## A table of electron affinity, minimum direct gap and ionisation energy for films with (010) faces

Below are 14 films with (010) faces. For each one the table gives the electron affinity, minimum direct gap and ionisation energy, as calculated with rSCAN in VASP. The geometries come from an earlier relaxation with r2SCAN.

```
crystal           crystal structure              film  electron affinity (eV)  minimum direct gap (eV)  ionisation energy (eV)
Y2O3(010)                      Pccn            18.2 Å                     1.6                     2.40                    4.03
Nb2O5(010)                     Pmmn            19.3 Å                     4.6                     2.16                    6.14
K4HfCS6(010)                   Imm2            11.3 Å                     3.1                     2.11                    5.15
HfSiO4(010)                    Cmmm            16.4 Å                     5.4                     1.99                    7.38
BeCd4Te3Se2(010)                 Cm             8.7 Å                     3.9                     1.97                    5.83
Si2GeN4(010)                 P2_1/m             5.9 Å                     4.5                     1.96                    6.44
Sc2Ge2Te4Se(010)                 Cm            11.5 Å                     3.8                     1.43                    5.16
Al3Sb2As(010)                  Imm2            12.7 Å                     4.2                     1.37                    5.18
Sr3P4(010)                     Fdd2             8.6 Å                     2.1                     1.24                    3.31
Si3Sn(010)                     Fmm2  14.5 Å, H-capped                     3.9                     0.84                    4.55
In3SbP2(010)                   Imm2             6.4 Å                     4.5                     0.83                    4.79
ZnHg2Te3(010)                  Imm2            20.6 Å                     4.6                     0.65                    5.21
KSb2(010)                      C2/m             8.4 Å                     3.6                     0.45                    4.05
Si2SnN4(010)                 P2_1/m             7.6 Å                     5.5                     0.29                    5.83
```

There is a general tendency for the electron affinity to be larger in crystals whose ionisation energy is higher. Counterexample: BeCd4Te3Se2(010), ionisation energy 5.83 eV, electron affinity 3.9 eV, against In3SbP2(010), ionisation energy 4.79 eV, electron affinity 4.5 eV. The ionisation energy is higher for BeCd4Te3Se2(010), the electron affinity smaller. The ionisation energy of Y2O3(010) is 4.03 eV, almost the same as the 4.05 eV of KSb2(010). Their electron affinity values are clearly apart, though, at 1.6 eV and 3.6 eV. The 4 crystals that contain silicon have a mean electron affinity of 4.8 eV. The rest average 3.6 eV. Of all entries, Si2SnN4(010) has the largest electron affinity at 5.5 eV, and Y2O3(010) has the smallest electron affinity at 1.6 eV.